## Crystals of space group I-4m2, with computed longitudinal speed of sound, elastic constant C12 and Poisson's ratio

Listed below are the longitudinal speed of sound, elastic constant C12 and Poisson's ratio of 9 crystals of space group I-4m2. None of the values is taken from experiment: each was calculated with PBE, with CP2K used for the runs.

\begin{tabular}{lrrr}
\hline
crystal & longitudinal speed of sound (km/s) & C12 (GPa) & Poisson's ratio \\
\hline
SiGeO4 & 8.428 & 95.8 & 0.262 \\
HfGeO4 & 5.896 & 89.3 & 0.350 \\
ZrGeO4 & 6.841 & 87.6 & 0.356 \\
Al2InAs2N & 5.173 & 60.7 & 0.302 \\
Ga2InN3 & 6.427 & 49.9 & 0.276 \\
In3AsP2 & 4.383 & 23.7 & 0.278 \\
AlB2As3 & 6.687 & 22.8 & 0.196 \\
Si2Sn & 5.650 & 21.2 & 0.221 \\
SiGe & 6.234 & 20.8 & 0.199 \\
\hline
\end{tabular}

The highest elastic constant C12 in the table is found for SiGeO4, at 95.8 GPa, and the lowest elastic constant C12 for SiGe, at 20.8 GPa. The elastic constant C12 and the Poisson's ratio are seen to rise together in most cases, so that crystals with a higher elastic constant C12 tend to show a higher Poisson's ratio. If SiGeO4 is compared with Al2InAs2N, the tendency is seen to be reversed. The elastic constant C12 of SiGeO4 (95.8 GPa) is higher than that of Al2InAs2N (60.7 GPa), whereas its Poisson's ratio (0.262) is lower than that of Al2InAs2N (0.302). For the 3 crystals that contain oxygen, the elastic constant C12 averages 90.9 GPa. The remaining crystals average 33.2 GPa.